# Calculated maximum atomic spin moment, band gap on the k-point mesh and volume per atom for crystals that contain iron

For 10 crystals that contain iron, the table reports the maximum atomic spin moment, band gap on the k-point mesh and volume per atom, computed at the PBE+U level in VASP 6.6.1. Gaps under 0.1 eV are given as zero. The mean atomic mass is not a calculated result. It follows directly from the chemical formula.

| crystal | mean atomic mass (u) | max. spin moment of an atom (μB) | gap on the k-point mesh (eV) | volume per atom (Å³) |
|---|---|---|---|---|
| KZr2FeF11 (C2/m) | 32.4 | 3.80 | 4.0 | 16.06 |
| CdFeF5 (P2_1/c) | 37.6 | 4.42 | 3.6 | 14.64 |
| KFeGeO4 (P31c) | 33.1 | 4.24 | 3.3 | 17.22 |
| Li14Fe2O9 (P1) | 14.1 | 3.63 | 2.6 | 9.51 |
| KCrFeF6 (Imma) | 29.0 | 3.78 | 2.3 | 15.97 |
| V2FeCu3O6 (C2/m) | 37.0 | 4.26 | 1.2 | 11.91 |
| FeAu2F8 (P2_1/c) | 54.7 | 3.81 | 1.0 | 15.86 |
| Sr4FeMoO8 (Cmmm) | 45.0 | 4.28 | 0.4 | 14.33 |
| MnFe6Ge2O9 (I4/mmm) | 37.7 | 4.34 | 0.1 | 14.16 |
| EuFe4B4 (P4_2/n) | 46.5 | 6.61 | 0.0 | 10.55 |

Within the table, the band gap on the k-point mesh is largest for KZr2FeF11, at 4.0 eV, and smallest for EuFe4B4, at 0.0 eV. Crystals with a larger band gap on the k-point mesh tend to have a lower mean atomic mass, although the relation is not strict. The tendency does not hold for CdFeF5 and KCrFeF6. Although the band gap on the k-point mesh of CdFeF5 is larger (3.6 eV compared with 2.3 eV), its mean atomic mass, 37.6 u, is higher than that of KCrFeF6, 29.0 u. Another exception is found for KZr2FeF11 and Li14Fe2O9. Of the two, KZr2FeF11 has the larger band gap on the k-point mesh, at 4.0 eV against 2.6 eV, while its mean atomic mass (32.4 u) is higher than that of Li14Fe2O9 (14.1 u). Averaged over the 3 crystals that contain potassium, the band gap on the k-point mesh is 3.2 eV, while the remaining crystals average 1.3 eV.